Calculations with r2SCAN in GPAW 26.7.0 gave surface energy and minimum direct gap for 18 films with (100) faces, as tabulated below.

| crystal | crystal structure | film | surface energy (J/m²) | minimum direct gap (eV) |
|---|---|---|---|---|
| KH2N(100) | P4_2/ncm | 12.4 Å | 0.144 | 2.540 |
| Ga2Te5(100) | I4/m | 11.8 Å | 0.199 | 1.344 |
| Pb2SeS(100) | Pmn2_1 | 8.6 Å | 0.260 | 1.453 |
| KHF2(100) | I4/mcm | 8.2 Å | 0.293 | 7.744 |
| Cd3Se2S(100) | I-4m2 | 4.3 Å | 0.334 | 2.264 |
| Mg5Te3Se2(100) | C2/m | 18.3 Å | 0.381 | 1.726 |
| GaIn2Sb3(100) | Imm2 | 4.5 Å | 0.394 | 1.578 |
| RbO(100) | Immm | 4.2 Å | 0.399 | 1.427 |
| In3SbAs2(100) | I-4m2 | 4.4 Å | 0.431 | 1.345 |
| SrBrF(100) | P4/nmm | 10.4 Å | 0.530 | 4.917 |
| Sr4MgZnN4(100) | Cmmm | 10.8 Å | 0.543 | 0.527 |
| ZnSn2O3(100) | C2/m | 4.4 Å | 0.616 | 1.026 |
| Al2O3(100) | C2/m | 17.4 Å | 0.782 | 5.514 |
| HfTiO4(100) | I-4m2 | 3.9 Å | 0.817 | 4.442 |
| HfGeO4(100) | Cmmm | 6.5 Å | 0.917 | 2.272 |
| In2O3(100) | C2/m | 5.8 Å | 0.936 | 1.240 |
| GaB2As3(100) | Imm2 | 5.4 Å | 1.022 | 0.605 |
| SnO2(100) | Pbcn | 7.1 Å | 1.885 | 1.970 |

The data show no consistent pattern between surface energy and minimum direct gap. Averaged over the 7 crystals that contain oxygen, surface energy is 0.907 J/m². Over the other crystals it is 0.412 J/m².